**Computed longitudinal speed of sound and Poisson's ratio of selected crystals of space group C2/m that contain oxygen**

For 9 crystals of space group C2/m that contain oxygen, the longitudinal speed of sound and Poisson's ratio were calculated with rigid-ion Morse, using LAMMPS, and are summarised in the table.

```
crystal	longitudinal speed of sound (km/s)	Poisson's ratio
Al2O3	9.5	0.312
ScAlO3	9.1	0.307
Er2Si2O7	6.4	0.300
Al4SnO8	8.3	0.300
Si6GeSnO16	10.0	0.297
Al4GeO8	9.0	0.291
Al4SiO8	9.6	0.288
Ti3GeO8	9.5	0.257
Mg5Zn2O7	8.2	0.251
```

At the ends of the range of the Poisson's ratio stand Al2O3 (0.312) and Mg5Zn2O7 (0.251). No clear relation between the Poisson's ratio and the longitudinal speed of sound is found in this table. A mean Poisson's ratio of 0.300 is obtained for the 5 crystals that contain aluminium, compared with 0.276 for the rest.